**Fermi velocity and bulk modulus of crystals of two elements: calculated values**

The Fermi velocity and bulk modulus of 6 crystals of two elements are given below. These values come from calculations with PBE in Quantum ESPRESSO 7.5.

```
crystal,structure,mean Fermi velocity (×10⁵ m/s),bulk modulus (GPa)
PdPt3,Cu3Au type,3.069,231.6
AgMo3,P4/mmm,3.247,178.9
ZrHf,WC type,3.164,101.0
ScS,rock salt,7.119,99.8
GaP,rock salt,8.042,88.3
InP,WC type,8.138,63.6
```

A tendency appears when we sort by the bulk modulus. As the bulk modulus becomes higher, the Fermi velocity mostly becomes lower. An example against the trend is AgMo3 compared with ZrHf. With 178.9 GPa against 101.0 GPa, AgMo3 has the higher bulk modulus. Its Fermi velocity, however, is higher: 3.247 ×10⁵ m/s against 3.164 ×10⁵ m/s. Compare ZrHf and ScS. Their bulk moduli are nearly equal, 101.0 GPa and 99.8 GPa. Their Fermi velocities differ clearly, 3.164 ×10⁵ m/s against 7.119 ×10⁵ m/s.